## Minimum direct gaps of crystals that contain aluminium

Below are minimum direct gaps of 8 crystals that contain aluminium. None of the values is measured. They were computed in GPAW with HSE06@PBE. Before these calculations, each structure was relaxed with r2SCAN. Mean atomic mass is derived from the formula. It is not an output of the calculations.

\begin{tabular}{lrr}
\hline
crystal & minimum direct gap (eV) & mean atomic mass (u) \\
\hline
AlGa7N8 (Cm) & 3.41 & 39.2 \\
Zr2Al2O7 (C2/m) & 5.54 & 31.7 \\
Al2Ga4As3P3 (Pm) & 2.03 & 54.2 \\
AlBiO3 (R3m) & 4.10 & 56.8 \\
SrLaAlO4 (I4mm) & 5.20 & 45.4 \\
Al2B3Sb5 (C2) & 1.86 & 69.5 \\
Al8Sb4As3P (C2) & 1.81 & 59.9 \\
Al5GaAs2P4 (Cm) & 2.30 & 39.9 \\
\hline
\end{tabular}

The minimum direct gap and the mean atomic mass tend to move in opposite directions. Crystals with a larger minimum direct gap mostly have a lower mean atomic mass. Compare AlBiO3 with Al5GaAs2P4. The minimum direct gap of AlBiO3 is larger, at 4.10 eV against 2.30 eV. The mean atomic mass of AlBiO3 is higher, at 56.8 u against 39.9 u. This breaks the trend. Split the table by whether the crystals contain oxygen. The 3 that do average 4.95 eV in minimum direct gap. The rest average 2.28 eV.